The table below lists the minimum direct gaps of 7 crystals of space group R3m, calculated with TM in VASP. Structural relaxation preceded these calculations and was performed with r2SCAN. The column with the mean atomic mass is derived from the formula and not from any calculation.

```
crystal,minimum direct gap (eV),mean atomic mass (u)
Cd5Te2Se3,0.4,105
Zn5Te2Se3,0.8,82
InSiP,1.0,58
Ga4In3P7,1.0,60
Sc4ZnAs4S,1.3,58
GaSiP,1.4,43
AlSiP,2.0,29
```

With 2.0 eV, the minimum direct gap of AlSiP is the largest in the table. That of Cd5Te2Se3, 0.4 eV, is the smallest. The minimum direct gap and the mean atomic mass tend to move in opposite directions: where the minimum direct gap is larger, the mean atomic mass is mostly lower. When one element is exchanged for the next member further down its group, as in AlSiP 2.0 eV, GaSiP 1.4 eV, InSiP 1.0 eV, the minimum direct gap drops each time.